Calculated band gap on the k-point mesh and maximum atomic spin moment of crystals that contain cobalt

For 9 crystals that contain cobalt, the band gap on the k-point mesh and maximum atomic spin moment were calculated with PBE+U using VASP, and the results are given in the following table. Gaps under 0.1 eV are given as zero.

```
crystal     structure  gap on the k-point mesh (eV)  max. spin moment of an atom (μB)
NaCoGeO4       P6_222                           1.3                               3.1
Li3Mn4CoO8       C2/m                           0.0                               4.4
CoGeB2O6          R-3                           3.3                               2.8
Ba2Ga3CoO8       P2_1                           1.7                               3.0
V3CoHgO10        C2/m                           0.6                               3.0
Ca2GaCoO5        Ima2                           0.8                               2.9
SrCo2Si2O7     Pmn2_1                           3.0                               2.7
Fe2CoBiO6      P2_1/c                           0.7                               4.2
Rb3NaCo2F8      P-3m1                           3.4                               2.7
```

The maximum atomic spin moment and the band gap on the k-point mesh generally moved in opposite directions: a larger maximum atomic spin moment mostly went with a smaller band gap on the k-point mesh. One exception was NaCoGeO4, whose maximum atomic spin moment of 3.1 μB was larger than the 3.0 μB of V3CoHgO10, while its band gap on the k-point mesh, 1.3 eV, was larger than that of V3CoHgO10, 0.6 eV.